## Volume per atom, density and band gap of crystals that contain gallium

This screening covered 12 crystals that contain gallium. Their volume per atom, density and band gap were computed with rSCAN in GPAW and are collected in the table. Mean atomic masses were not computed in this study but derived from the formulas.

| crystal | structure | volume per atom (Å³) | mean atomic mass (u) | density (g/cm³) | band gap (eV) |
|---|---|---|---|---|---|
| LuGaO3 | cubic perovskite | 11.0 | 58.54 | 8.8 | 3.55 |
| GaInO3 | P6_3/mmc | 11.6 | 46.51 | 6.6 | 2.11 |
| LiGa2Rh | Heusler | 13.6 | 62.32 | 7.6 | 0.00 |
| GaIr | CsCl type | 13.9 | 130.97 | 15.7 | 0.00 |
| ZrGa5Co | P4/mmm | 15.8 | 71.25 | 7.5 | 0.00 |
| ZrGa3 | I4/mmm | 16.9 | 75.10 | 7.4 | 0.00 |
| MnGa4 | Im-3m | 17.2 | 66.77 | 6.4 | 0.00 |
| LiGaGe | P6_3mc | 17.2 | 49.76 | 4.8 | 0.00 |
| Ga3AsP2 | I-4m2 | 21.3 | 57.67 | 4.5 | 1.73 |
| Ga3Sb2As | I-4m2 | 26.7 | 87.94 | 5.5 | 0.33 |
| GaAlSb2 | P-4m2 | 29.1 | 85.06 | 4.9 | 0.75 |
| ZnGaInTe4 | I-4 | 32.2 | 108.62 | 5.6 | 1.40 |

The largest volume per atom in the table, 32.2 Å³, is found for ZnGaInTe4. At the other end, LuGaO3 has the smallest volume per atom, 11.0 Å³. Sorting the table by density shows the volume per atom mostly decreasing as the density increases. The trend has exceptions. ZnGaInTe4 has a higher density than LiGaGe (5.6 g/cm³ against 4.8 g/cm³), yet its volume per atom, 32.2 Å³, is larger than that of LiGaGe, 17.2 Å³. The higher density of ZnGaInTe4 despite its larger volume per atom comes from its heavier atoms. On average they weigh 108.62 u, compared with 49.76 u in LiGaGe.